### Calculated elastic constant C11, elastic constant C44 and formation energy of crystals that contain gold

The following table holds calculated elastic constant C11, elastic constant C44 and formation energy for 15 crystals that contain gold. We run all calculations with PBEsol in VASP 6.6.1.

```
crystal             C11 (GPa)  C44 (GPa)  formation energy (eV/atom)
Zr4AuP (P4/mcc)         213.3         79                     -0.7693
Mg2AlAuTe4 (I-42m)       57.2         18                     -0.5154
CsAu3S2 (P-3m1)          25.0          8                     -0.4582
MgAuAs (P6_3mc)         107.6         24                     -0.3565
AuIrS2 (R-3m)           177.0         21                     -0.3498
Al2Au (CdI2 type)       119.4         76                     -0.2410
BeAu (CsCl type)        219.3         67                     -0.1784
NaAu2Sb (Heusler)        78.7         38                     -0.1577
InAu2 (I4/mmm)          115.1         22                     -0.1571
Cd2AgAu (Heusler)       109.6         57                     -0.1360
AgAu (P4/mmm)           211.5         48                     -0.0649
GaAu3 (Cu3Au type)      159.8         14                     -0.0611
CuAu (CsCl type)        165.3         86                     -0.0536
AuPd3 (Cu3Au type)      237.5         83                     -0.0515
AuSn3 (Cu3Au type)       74.6         16                      0.0038
```

Crystals with a higher elastic constant C44 mostly have a higher elastic constant C11 as well. The tendency does not hold for NaAu2Sb and GaAu3. With 38 GPa against 14 GPa, NaAu2Sb has the higher elastic constant C44, yet its elastic constant C11 (78.7 GPa) is lower than that of GaAu3 (159.8 GPa).